## Minimum direct gaps across crystals of space group P2/m

The table lists the minimum direct gaps of 9 crystals of space group P2/m, calculated with r2SCAN in GPAW. A relaxation with PBEsol provides the crystal structures used here. The mean atomic mass does not come from the calculations. It follows from the formula.

| crystal | minimum direct gap (eV) | mean atomic mass (u) |
|---|---|---|
| ScIn3Cu4O8 | 1.035 | 48 |
| FeRuS4 | 1.529 | 48 |
| YScGaInN4 | 0.631 | 47 |
| AlInCu2O4 | 1.512 | 42 |
| ScGaInBN4 | 2.078 | 37 |
| AlGaCu2O4 | 1.803 | 36 |
| Sc5InN6 | 0.918 | 35 |
| YSc5N6 | 0.331 | 33 |
| GaInB2N4 | 2.711 | 33 |

The minimum direct gap and the mean atomic mass show no clear relation in this table. Of all entries, GaInB2N4 reaches the largest minimum direct gap (2.711 eV), while YSc5N6 stays at the smallest (0.331 eV).

Calculations of this kind do not show whether all of these crystals can be made, and some of them exist only on paper.